**Calculated band gaps of crystals that contain gallium**

For 14 crystals that contain gallium, the band gaps listed here come from calculations with RPBE, carried out in SIESTA. The crystal structures used here had previously been brought to equilibrium with PBE. Unlike the other columns, the mean atomic mass needs no calculation of this kind, since it comes straight from the formula.

| crystal | structure | mean atomic mass (u) | band gap (eV) |
|---|---|---|---|
| YAl2GaN4 | Cmmm | 33.6 | 1.859 |
| NaLi2Ga3Se3S3 | P31m | 48.3 | 1.055 |
| Ga2O3 | C2/m | 37.5 | 2.031 |
| Al2Ga2As2PN | Cm | 48.5 | 0.528 |
| GaInSbAs | Pmm2 | 95.3 | 0.000 |
| K2Li3GaO4 | P2_1/c | 23.3 | 3.631 |
| Ta3Ga2 | P4/mbm | 136.5 | 0.000 |
| AlGaPN | P3m1 | 35.4 | 0.000 |
| GaCuSe2 | I-42d | 72.8 | 0.245 |
| YScAl2Ga2N6 | Pmm2 | 34.3 | 1.511 |
| Ga2Fe3Co3Rh2 | P4mm | 69.0 | 0.000 |
| LiGa | Fd-3m | 38.3 | 0.000 |
| Nb3Ga2 | P4/mbm | 83.6 | 0.000 |
| YSc2AlGa2N6 | Pmm2 | 35.8 | 1.093 |

- Broadly speaking, a higher mean atomic mass goes hand in hand with a smaller band gap in this table.
- Al2Ga2As2PN and AlGaPN go against the tendency: Al2Ga2As2PN has the higher mean atomic mass of the two (48.5 u against 35.4 u), while its band gap is larger (0.528 eV against 0.000 eV).
- Another counterexample comes from GaCuSe2 and LiGa. Although GaCuSe2 has a higher mean atomic mass (72.8 u versus 38.3 u), its band gap is larger than that of LiGa, at 0.245 eV against 0.000 eV.